# Table of defect formation energy, maximum shift of a host atom and outward shift of the neighbours for point defects in crystals that contain molybdenum

Calculated values of defect formation energy, maximum shift of a host atom and outward shift of the neighbours for 10 point defects in crystals that contain molybdenum follow. Method: rev-vdW-DF2, program: VASP.

```
crystal	crystal structure	defect	defect formation energy (eV)	max. shift of a host atom (Å)	mean outward shift of neighbours (Å)
WMo2Se2S4	P3m1	Mo vacancy (next to 6 S), cell of 35 atoms	6.612	0.055	0.009
Mo4TeSe4S3	P3m1	Mo-on-S antisite (site 1 of 3), cell of 36 atoms	5.030	0.324	-0.234
NbMoSe2S2	P-6m2	S-on-Mo antisite, cell of 24 atoms	4.330	0.127	0.071
NbMoTe4	P-6m2	Te-on-Mo antisite, cell of 24 atoms	3.567	0.214	0.214
Mo2Te3Se	P3m1	Se vacancy, cell of 23 atoms	3.432	0.036	-0.027
Mo4Te2SeS5	P3m1	Mo-on-Te antisite (site 1 of 2), cell of 36 atoms	3.011	0.356	-0.160
MoTe2	P6_3/mmc	Te-on-Mo antisite, −2% biaxial strain in the (0001) plane, cell of 24 atoms	2.740	0.587	0.267
W2Mo2Te7S	Pm	Te vacancy (site 6 of 7), cell of 23 atoms	2.603	0.125	-0.084
W3MoTe4S4	P3m1	Te vacancy (site 2 of 4), cell of 35 atoms	1.702	0.222	-0.193
Mo2Se3S	P3m1	Se-on-S antisite, cell of 24 atoms	0.483	0.029	0.029
```

In this set, maximum shift of a host atom shows no clear dependence on outward shift of the neighbours. All defects are taken as neutral, and the energies refer to atoms exchanged with the pure elements.